Crystals that contain nitrogen: mean nearest-neighbour distance, maximum zone-centre phonon frequency without LO shift and minimum optical phonon frequency

We use SevenNet with SevenNet-l3i5 to calculate the mean nearest-neighbour distance, maximum zone-centre phonon frequency without LO shift and minimum optical phonon frequency of 8 crystals that contain nitrogen. The table shows the results. We obtain the mean atomic mass from the formula, not from the calculations.

\begin{tabular}{lrrrr}
\hline
crystal & mean nearest-neighbour distance (Å) & mean atomic mass (u) & max. phonon at Γ, no LO shift (cm⁻¹) & min. optical phonon at Γ (cm⁻¹) \\
\hline
Ti2NbCN2 (Immm) & 2.156 & 38.1 & 677 & 110.66 \\
Zr6HfTiN8 (P2/m) & 2.258 & 55.4 & 528 & 98.08 \\
In2PN (R3m) & 2.290 & 68.7 & 423 & 63.28 \\
AlInSbN (R3m) & 2.170 & 69.4 & 601 & 57.33 \\
AlIn4N5 (R3m) & 2.097 & 55.6 & 721 & 54.45 \\
ZrWN2 (P-6) & 2.148 & 75.8 & 663 & 49.32 \\
CrAlWN3 (R32) & 2.080 & 50.8 & 648 & -79.40 \\
Hf4Cr3N7 (C2/m) & 2.124 & 69.1 & 536 & -83.32 \\
\hline
\end{tabular}

Most crystals follow one pattern here: the higher the minimum optical phonon frequency, the larger the mean nearest-neighbour distance. The trend breaks for Ti2NbCN2 and In2PN. Although the minimum optical phonon frequency of Ti2NbCN2 is higher (110.66 cm⁻¹, compared with 63.28 cm⁻¹ for In2PN), the mean nearest-neighbour distance of Ti2NbCN2 is smaller (2.156 Å, compared with 2.290 Å). At 110.66 cm⁻¹, the minimum optical phonon frequency of Ti2NbCN2 is the highest minimum optical phonon frequency in the table. The lowest minimum optical phonon frequency belongs to Hf4Cr3N7, with −83.32 cm⁻¹. When the table gives a negative phonon frequency, we read it as an imaginary frequency. It indicates that the crystal is not stable in the structure we use here.